The table below lists the minimum optical phonon frequency, mean nearest-neighbour distance and formation energy of 17 crystals that contain tin, calculated with r2SCAN in the unnamed plane-wave code.

| crystal | structure | min. optical phonon at Γ (cm⁻¹) | mean nearest-neighbour distance (Å) | formation energy (eV/atom) |
|---|---|---|---|---|
| Sn5PbTe6 | C2/m | -44.7 | 3.176 | -0.3013 |
| Be2SiSnP4 | I-4 | 139.6 | 2.230 | -0.3601 |
| Si3Ge4Sn | R3m | 49.8 | 2.422 | 0.0660 |
| SrCaSn2O6 | P4/mmm | -115.2 | 2.181 | -2.3885 |
| KLaSn2O6 | P4/mmm | 58.5 | 2.183 | -2.3703 |
| Pd5Sn | R32 | 68.7 | 2.790 | -0.3460 |
| Sn4S5 | I4/m | 58.3 | 2.687 | -0.4054 |
| ZrPtSn | half-Heusler | 165.3 | 2.762 | -1.1594 |
| YPdSn | half-Heusler | 121.0 | 2.864 | -0.9383 |
| SnPb3 | C2/m | 21.6 | 3.391 | 0.0583 |
| BaSn3 | Cu3Au type | -83.1 | 3.513 | -0.3520 |
| Ge3SnO8 | Immm | 133.6 | 1.898 | -1.7887 |
| Cu2SnS3 | Imm2 | 65.2 | 2.318 | -0.4420 |
| ZrSn2Pb3O9 | Pmm2 | -71.4 | 2.132 | -1.9461 |
| Li2MgSn | P4/mmm | 123.7 | 2.932 | -0.2869 |
| TaSnS2 | P6_3/mmc | 18.3 | 2.559 | -0.9600 |
| Hf3Sn3N8 | P-6 | 53.4 | 2.034 | -0.7376 |

There is a tendency for the mean nearest-neighbour distance to be larger where the formation energy is higher. This does not hold for Be2SiSnP4 and ZrPtSn. The formation energy of Be2SiSnP4 is higher (-0.3601 eV/atom against -1.1594 eV/atom), while its mean nearest-neighbour distance is smaller (2.230 Å against 2.762 Å). Imaginary phonon frequencies appear in the table as negative values, and their presence means that the structure is not stable in this form.